Mean nearest-neighbour distance and surface energy for a set of films with (010) faces

The table lists the mean nearest-neighbour distance and surface energy of 11 films with (010) faces, calculated with MACE-MPA-0+D3(BJ) in MACE.

```
crystal,crystal structure,film,mean nearest-neighbour distance (Å),surface energy (J/m²)
ZrO2(010),P2_1/c,10.4 Å,2.06,2.6
MgZn2O3(010),Imm2,9.7 Å,1.94,1.3
Al2In2PN3(010),Cm,5.3 Å,1.97,1.4
Ta2O5(010),Cmmm,6.5 Å,1.93,0.9
ZrHfO4(010),Pc,10.1 Å,2.07,1.9
MgZnO2(010),C2/m,7.5 Å,2.06,2.2
HfTiO4(010),P2_12_12,5.1 Å,1.88,1.3
IrAs2(010),P2_1/c,12.2 Å,2.42,1.8
LuSc2N3(010),Immm,4.6 Å,2.16,1.6
Cd4Te2SeS(010),Cm,4.4 Å,2.60,0.3
Ca3MnO4(010),C2/m,6.6 Å,2.18,1.7
```

In this table, surface energy and mean nearest-neighbour distance show no clear relation.